For 10 point defects in crystals that contain germanium, the defect formation energy and maximum shift of a host atom were calculated with PET-OMAD-S. The calculations were run in UPET 0.3.1, and the results are collected in the table.

\begin{tabular}{lrrrr}
\hline
crystal & crystal structure & defect & defect formation energy (eV) & max. shift of a host atom (Å) \\
\hline
Si11Ge5 & Pm & Si-on-Ge antisite (site 2 of 5), cell of 32 atoms & -0.049 & 0.038 \\
Si2Ge & P3m1 & Si-on-Ge antisite (site 2 of 4), cell of 36 atoms & -0.001 & 0.039 \\
Al2Ga2PdGe & R3m & Ge-on-Pd antisite, cell of 24 atoms & 2.264 & 0.165 \\
Ge2SnS3 & P3m1 & Ge vacancy (site 2 of 2), cell of 23 atoms & 0.277 & 0.220 \\
SiGe & Cm & Ge interstitial, cell of 33 atoms & 3.272 & 0.226 \\
CaGaGe & P6\_3/mmc & Ge vacancy, cell of 35 atoms & 1.510 & 0.368 \\
Si4Ge2SnC3 & R3m & Si vacancy (site 3 of 4), cell of 29 atoms & 5.273 & 0.527 \\
Si4Ge & R3m & Si vacancy (site 4 of 8), cell of 39 atoms & 3.021 & 1.103 \\
Si9Ge & R3m & Si vacancy (site 8 of 9), cell of 39 atoms & 3.040 & 1.180 \\
Si3Ge7 & Imm2 & Ge vacancy (site 1 of 4), cell of 29 atoms & 2.363 & 2.169 \\
\hline
\end{tabular}

The highest defect formation energy in the table is found for the Si vacancy in Si4Ge2SnC3 (5.273 eV), the lowest for the Si-on-Ge antisite in Si11Ge5 (−0.049 eV). When the crystals are compared by maximum shift of a host atom, those with the larger values are mostly found to have a higher defect formation energy too. An exception is found for the Ge vacancy in Si3Ge7 and the Ge interstitial in SiGe: the maximum shift of a host atom of the Ge vacancy in Si3Ge7 is larger (2.169 Å against 0.226 Å), yet its defect formation energy is lower (2.363 eV against 3.272 eV). Likewise, the Si vacancy in Si9Ge is found to have a larger maximum shift of a host atom than the Si vacancy in Si4Ge2SnC3 (1.180 Å and 0.527 Å, respectively), yet a defect formation energy that is lower (3.040 eV and 5.273 eV). Defect energies are for neutral defects, with atoms exchanged with the pure elements.